Below are 10 point defects in crystals that contain gold with their distance to the site's neighbours, density of states near the Fermi level and change in volume per atom, as calculated in the unnamed plane-wave code with HISS.

| crystal | crystal structure | defect | mean distance to neighbours (Å) | DOS within 0.4 eV of the Fermi level (states/eV per atom) | change in volume (%) |
|---|---|---|---|---|---|
| AuSn | NiAs type | Zr-doped, cell of 32 atoms | 2.84 | 0.3 | -0.4 |
| AgAu3 | I4/mmm | Li-doped, cell of 32 atoms | 2.88 | 0.2 | -0.6 |
| Au5Sn | R32 | 20% Ga | 3.08 | 0.2 | 3.9 |
| Cu3Au | Cu3Au type | Pt-doped, cell of 32 atoms | 2.63 | 0.2 | -0.9 |
| Zn5Au | P-62m | 3.33% Al | 2.76 | 0.2 | 0.3 |
| K2AuBr4 | P4/mmm | Rb-doped, cell of 28 atoms | 3.51 | 0.3 | 1.3 |
| Ti3Au | Pm-3n | Ta-doped, cell of 32 atoms | 2.96 | 0.6 | 0.3 |
| CaAl8Au4Si | P4mm | Pt-doped, cell of 28 atoms | 2.50 | 0.2 | -0.6 |
| Ta3Au | Pm-3n | V-doped, cell of 32 atoms | 3.01 | 0.7 | -0.5 |
| Au2PdSn3 | R-3c | 16.7% Ga | 2.69 | 0.3 | -2.8 |

On the whole, the distance to the site's neighbours and the change in volume per atom go up together: a larger distance to the site's neighbours tends to come with a larger change in volume per atom. The trend breaks for V-doped Ta3Au and Zn5Au with 3.33% Al. V-doped Ta3Au has a distance to the site's neighbours of 3.01 Å and Zn5Au with 3.33% Al one of 2.76 Å, yet the change in volume per atom is -0.5 % for V-doped Ta3Au and 0.3 % for Zn5Au with 3.33% Al, so smaller for V-doped Ta3Au.